For 9 point defects in crystals that contain oxygen, the gap between filled and empty levels, substitution energy, distance to the site's neighbours and change in volume per atom are given in the following table. The values were obtained from calculations with r2SCAN+SOC in the unnamed code.

```
crystal	crystal structure	defect	gap between filled and empty levels (eV)	substitution energy (eV)	mean distance to neighbours (Å)	change in volume (%)
CaLi2SiO4	I-42m	Ge-doped, cell of 32 atoms	5.8	3.760	1.753	1.5
BaY2O4	spinel	Ca-doped, cell of 56 atoms	4.0	-0.451	2.320	-1.3
In2Si2O7	C2/m	Sb-doped, cell of 55 atoms	2.5	2.163	2.280	0.7
BiVO4	I4_1/a	P-doped, cell of 24 atoms	1.8	0.126	2.536	3.4
ZnO	wurtzite	Se-doped, cell of 36 atoms	1.0	5.072	2.254	2.5
WMoO6	P4cc	V-doped, cell of 32 atoms	0.0	1.109	1.819	2.0
SnO2	Pa-3	Ta-doped, cell of 24 atoms	0.0	-2.810	2.018	1.3
BaIn2O4	P2_1/m	Pb-doped, cell of 28 atoms	0.0	2.825	2.345	2.1
Ga4InCu3O8	Pmm2	Pb-doped, cell of 32 atoms	0.0	5.074	2.199	5.4
```

A clear link between substitution energy and distance to the site's neighbours is not apparent in this set of crystals. The largest distance to the site's neighbours in the table is found for P-doped BiVO4 (2.536 Å), and the smallest distance to the site's neighbours for Ge-doped CaLi2SiO4 (1.753 Å). Here the defects carry no charge. Atoms are taken from or given to the pure elements when the energies are calculated.